For 8 crystals of space group Cmcm I have computed the band gaps with r2SCAN, using GPAW. The results are collected in the table below. Before these calculations, I relaxed the structures with a different method, PBE. The column of mean atomic masses stands apart from the others: its values follow from the composition alone.

```
crystal   band gap (eV)  mean atomic mass (u)
NaHg                0.0                111.79
Na2AuSb             0.6                 91.18
Na2AgSb             0.9                 68.90
K2AgAs              1.4                 65.25
CaGe                0.0                 56.35
TaSbO5              2.7                 54.67
LaY2NbO7            3.4                 47.42
NaHO                3.4                 13.33
```

The 3 crystals that contain oxygen have a mean band gap of 3.2 eV, the others one of 0.6 eV. There is a tendency, though not a strict one, for the band gap to decrease as the mean atomic mass increases. Consider Na2AgSb and CaGe. The mean atomic mass is 68.90 u for Na2AgSb and 56.35 u for CaGe, so Na2AgSb has the higher mean atomic mass. Its band gap, however, is larger: 0.9 eV, as against 0.0 eV.